The table below lists the minimum direct gap and effective electron mass of 11 crystals that contain oxygen, all calculated with revPBE in SIESTA. For the geometry, an earlier relaxation with PBEsol was used.

```
crystal,structure,minimum direct gap (eV),electron mass (mₑ)
LaYAl2O6,R32,4.69,1.3
ZrZnO3,R3c,4.10,0.5
Lu2ScAlO6,I4/m,3.72,0.9
Sr3HfSnO7,I4mm,3.44,0.5
LaYGa2O6,P4/mmm,3.23,0.5
Lu2YAlO6,I4/m,3.14,0.4
MgTa2O6,P4_2/mnm,2.94,1.7
K2TaNbO6,R3m,1.97,0.5
Ba2TiPbO6,P4/mmm,1.12,0.3
TaSbO4,Cmmm,0.97,0.4
BaAl2SnO6,I-42m,0.89,0.3
```

Of all the crystals here, LaYAl2O6 has the largest minimum direct gap (4.69 eV) and BaAl2SnO6 the smallest (0.89 eV). Crystals with a larger minimum direct gap tend to have a larger effective electron mass as well, though not in every case. ZrZnO3 and MgTa2O6 go against this trend. ZrZnO3 has the larger minimum direct gap (4.10 eV against 2.94 eV), yet its effective electron mass is smaller, at 0.5 mₑ against 1.7 mₑ. The 3 crystals that contain yttrium have a mean minimum direct gap of 3.69 eV, compared with 2.39 eV for the rest.